Surface energy and mean nearest-neighbour distance of films with (001) faces that contain oxygen

For 9 films with (001) faces that contain oxygen, the surface energy and mean nearest-neighbour distance were calculated with SevenNet-0, using SevenNet, and the results are collected in the following table.

<table>
<tr><th>crystal</th><th>crystal structure</th><th>film</th><th>surface energy (J/m²)</th><th>mean nearest-neighbour distance (Å)</th></tr>
<tr><td>Sr3SiO(001)</td><td>Pnma</td><td>7.0 Å</td><td>0.27</td><td>2.6241</td></tr>
<tr><td>In2O3(001)</td><td>C2/m</td><td>19.8 Å</td><td>0.70</td><td>2.1409</td></tr>
<tr><td>SnO2(001)</td><td>I4_1/amd</td><td>5.2 Å</td><td>1.31</td><td>2.0922</td></tr>
<tr><td>Y2HfO5(001)</td><td>Cmcm</td><td>5.4 Å</td><td>1.27</td><td>2.0821</td></tr>
<tr><td>TiO2(001)</td><td>I4_1/amd</td><td>12.1 Å</td><td>1.03</td><td>1.9509</td></tr>
<tr><td>TaAlO4(001)</td><td>C2/m</td><td>18.6 Å</td><td>0.68</td><td>1.8797</td></tr>
<tr><td>Al4SiO8(001)</td><td>C2/m</td><td>14.8 Å</td><td>1.57</td><td>1.7793</td></tr>
<tr><td>GeO2(001)</td><td>P4_12_12</td><td>11.0 Å</td><td>1.35</td><td>1.7371</td></tr>
<tr><td>MgSiO3(001)</td><td>C2/m</td><td>22.1 Å</td><td>1.43</td><td>1.7079</td></tr>
</table>

A higher surface energy is, for the most part, accompanied by a smaller mean nearest-neighbour distance. SnO2(001) departs from this trend. Its surface energy is higher than that of TaAlO4(001) (1.31 J/m² against 0.68 J/m²), yet its mean nearest-neighbour distance is larger (2.0922 Å against 1.8797 Å).